**A table of density of states near the Fermi level, substitution energy, change in volume per atom and distance to the site's neighbours for antimony-doped crystals**

Below are the density of states near the Fermi level, substitution energy, change in volume per atom and distance to the site's neighbours of 7 antimony-doped crystals. They come from PBE+D3(BJ) calculations in the unnamed plane-wave code.

| crystal | crystal structure | defect | DOS within 0.4 eV of the Fermi level (states/eV per atom) | substitution energy (eV) | change in volume (%) | mean distance to neighbours (Å) |
|---|---|---|---|---|---|---|
| WMoS2O2 | P-6m2 | Sb-doped, −1% biaxial strain in the (0001) plane, cell of 24 atoms | 0.286 | 4.91 | −0.43 | 2.24 |
| HfNbS4 | P-3m1 | Sb-doped, cell of 24 atoms | 0.240 | 2.45 | 4.41 | 2.61 |
| NbMoS4 | P-6m2 | Sb-doped, +3% biaxial strain in the (0001) plane, cell of 24 atoms | 0.237 | 4.23 | 0.23 | 2.61 |
| Ge5Se3S7 | P3m1 | Sb-doped, cell of 60 atoms | 0.152 | 0.17 | 1.04 | 2.69 |
| WMo2SnTe8 | Pm | Sb-doped, cell of 24 atoms | 0.478 | 0.50 | −1.10 | 2.80 |
| Ti3Te2Se4 | P-3m1 | Sb-doped, cell of 36 atoms | 0.425 | 0.88 | −0.72 | 2.81 |
| PtSnTe4 | P2/m | Sb-doped, cell of 24 atoms | 0.419 | 0.42 | 0.20 | 3.00 |

Sb-doped HfNbS4 has the largest change in volume per atom, 4.41 %. Sb-doped WMo2SnTe8 has the smallest change in volume per atom, −1.10 %. A trend links the two properties. When the change in volume per atom is larger, the density of states near the Fermi level is usually lower.

Sb-doped HfNbS4 and Sb-doped NbMoS4 go against this trend. The change in volume per atom of Sb-doped HfNbS4 is larger (4.41 % against 0.23 %). Yet its density of states near the Fermi level is higher: 0.240 states/eV per atom against 0.237 states/eV per atom. For the 4 crystals that contain sulfur, the change in volume per atom averages 1.31 %. The remaining crystals average −0.54 %.

The energies are for neutral defects. Atoms are taken from or given to the pure elements.